Using GPAW 26.7.0 with LDA, we calculated the band gaps of 15 crystals of space group R3m that contain bismuth. The table summarises these values. Before these calculations, the structures were relaxed with a different method, PBE+D3(BJ). The mean atomic mass follows from the formula and does not depend on the calculations.

| crystal | mean atomic mass (u) | band gap (eV) |
|---|---|---|
| LiBiNF | 62.2 | 1.38 |
| VBiC2 | 71.0 | 0.18 |
| BiSbS3 | 85.4 | 0.26 |
| InBiPCl | 97.6 | 0.00 |
| TaBiC2 | 103.5 | 0.66 |
| GaBiTeSe2 | 112.8 | 0.00 |
| BiSbSe3 | 113.5 | 0.00 |
| BiAsTeSe2 | 113.9 | 0.35 |
| BiSbTeSe2 | 123.3 | 0.26 |
| ScBiTe3 | 127.3 | 0.41 |
| AgBiTeSe | 130.9 | 0.00 |
| Bi2TeSeS | 131.3 | 0.18 |
| BiSbTe2Se | 133.0 | 0.22 |
| Bi2Te2Se | 150.4 | 0.34 |
| SnPbBi2 | 186.0 | 0.00 |

The band gap does not follow the mean atomic mass in any clear way across this table.